The table lists 9 films with (11-20) faces with their electron affinity and minimum direct gap. We calculate all values with HSE06 in VASP. The geometries are those relaxed with PBE, not with the method used for the values.

```
crystal,crystal structure,film,electron affinity (eV),minimum direct gap (eV)
Na3I2Cl(11-20),P-3m1,8.8 Å,2.1,4.4
Mg2SeS(11-20),P3m1,10.3 Å,3.0,3.9
B2PN(11-20),P3m1,8.7 Å,3.4,1.8
ZnSe(11-20),wurtzite,10.1 Å,3.5,3.0
AlGa2N3(11-20),P3m1,6.4 Å,3.6,3.1
Sn3Te2Se(11-20),P-3m1,4.5 Å,3.6,1.6
Cd3TeSeS(11-20),P3m1,8.8 Å,4.0,2.2
Ga2In2SbAsN2(11-20),–,"7 Å, Sb at the surface",4.3,0.6
AlInAsP(11-20),R3m,6.2 Å,4.6,1.1
```

Crystals with a larger minimum direct gap mostly have a smaller electron affinity. An exception is AlGa2N3(11-20) against B2PN(11-20). Its minimum direct gap is larger (3.1 eV against 1.8 eV), yet its electron affinity is larger (3.6 eV against 3.4 eV). At the top of the electron affinity scale stands AlInAsP(11-20), with 4.6 eV. At the bottom stands Na3I2Cl(11-20), with 2.1 eV.